## Films with (001) faces: work function and density of states near the Fermi level

This table covers 8 films with (001) faces. Its columns give the work function and density of states near the Fermi level, computed with rVV10 using Quantum ESPRESSO. One point on the geometry. The structures come from an earlier relaxation with PBEsol.

| crystal | crystal structure | film | work function (eV) | DOS within 0.2 eV of the Fermi level (states/eV per atom) |
|---|---|---|---|---|
| ZrN(001) | rock salt | 11.4 Å | 2.57 | 0.360 |
| Ti3Sn(001) | Cmcm | 9.4 Å | 4.49 | 1.377 |
| Hf2NbN3(001) | Immm | 19.0 Å | 3.99 | 0.417 |
| IrSi(001) | Pnma | 12.5 Å | 4.95 | 0.467 |
| Pd3Bi2As4(001) | – | 9 Å, Bi at the surface | 4.52 | 0.508 |
| CaSi(001) | Cmcm | 13.5 Å | 3.44 | 0.232 |
| HfN(001) | rock salt | 13.5 Å | 2.72 | 0.303 |
| PdAs2(001) | – | 9 Å, As at the surface | 4.98 | 0.457 |

- Put the density of states near the Fermi level next to the work function. Where the density of states near the Fermi level is higher, the work function is mostly larger as well.
- Compare Ti3Sn(001) with PdAs2(001). The density of states near the Fermi level is 1.377 states/eV per atom for Ti3Sn(001) and 0.457 states/eV per atom for PdAs2(001). The work function is 4.49 eV for Ti3Sn(001) and 4.98 eV for PdAs2(001). So here the trend breaks, since the work function of Ti3Sn(001) is smaller.
- The same thing happens with ZrN(001) and CaSi(001). ZrN(001) has a density of states near the Fermi level of 0.360 states/eV per atom, and CaSi(001) has 0.232 states/eV per atom. That gives ZrN(001) the higher density of states near the Fermi level. But in work function it is 2.57 eV against 3.44 eV, so ZrN(001)'s work function is smaller.
- In the table, PdAs2(001) has the largest work function. That value is 4.98 eV. At the other end sits ZrN(001), with 2.57 eV.